# Calculated mean nearest-neighbour distance, surface energy and work function for films with (100) faces

We calculated the mean nearest-neighbour distance, surface energy and work function of 17 films with (100) faces with r2SCAN, using VASP. The results are collected in the table.

```
crystal        crystal structure    film  mean nearest-neighbour distance (Å)  surface energy (J/m²)  work function (eV)
Y2Pd2Pb(100)              P4/mbm   7.7 Å                                2.867                   1.24               3.182
TiNbO4(100)                I-4m2   7.8 Å                                1.890                   0.81               3.684
In(100)                   I4/mmm  11.5 Å                                3.236                   0.47               3.953
WMoN(100)                  I-4m2   4.2 Å                                2.096                   1.96               4.104
NbAl3(100)                I4/mmm   3.8 Å                                2.644                   2.17               4.215
LuNi2B2C(100)             I4/mmm   6.9 Å                                1.817                   2.49               4.285
NiRuSi2(100)                P2_1   9.2 Å                                2.353                   1.98               4.374
GeSn(100)                   C2/m  10.8 Å                                2.651                   0.46               4.380
Cu5Pt(100)                  C2/m  15.7 Å                                2.500                   1.72               4.487
ZrSiS(100)                P4/nmm   8.8 Å                                2.567                   1.76               4.551
CoNi2Si6(100)             I4/mmm   3.8 Å                                2.279                   1.59               4.703
RuRe3(100)                  Imm2   5.5 Å                                2.527                   3.46               4.729
Cd5Se4S(100)                Immm   5.9 Å                                2.750                   0.75               5.044
CoNiSi4(100)                Pmmn   7.5 Å                                2.300                   1.72               5.095
IrW(100)                    Pmma   6.7 Å                                2.664                   2.92               5.138
TaAs2(100)                  C2/m   4.1 Å                                2.595                   1.13               5.216
Ga2Te5(100)                 I4/m   3.9 Å                                2.676                   0.35               5.771
```

Sorting the crystals by work function did not bring the mean nearest-neighbour distance into any clear order.